**Mean nearest-neighbour distance and density for a set of crystals of the NiAs type**

For 8 crystals of the NiAs type we computed the mean nearest-neighbour distance and density at the BEEF-vdW level in VASP 6.6.1. The results are given in the following table. The mean atomic mass is not a calculated result. It follows directly from the formula.

```
crystal,mean nearest-neighbour distance (Å),mean atomic mass (u),density (g/cm³)
NbN,2.22,53,8.24
BS,2.22,21,3.27
ZrTe,2.94,109,7.49
MoP,2.46,63,7.24
MoC,2.21,54,8.50
ZrSe,2.77,85,6.99
MoAs,2.57,85,8.62
TaN,2.22,97,14.99
```

The largest mean nearest-neighbour distance in the table belongs to ZrTe (2.94 Å), and the smallest to MoC (2.21 Å). As a rule of thumb for this table, the higher the mean atomic mass, the larger the mean nearest-neighbour distance, although the trend is not strict. For MoC against BS it works the other way: the higher mean atomic mass belongs to MoC (54 u against 21 u), but the mean nearest-neighbour distance of MoC is smaller (2.21 Å against 2.22 Å). A further exception shows up for TaN and MoP. With 97 u against 63 u, TaN has the higher mean atomic mass of the two, while its mean nearest-neighbour distance (2.22 Å) is smaller than that of MoP (2.46 Å).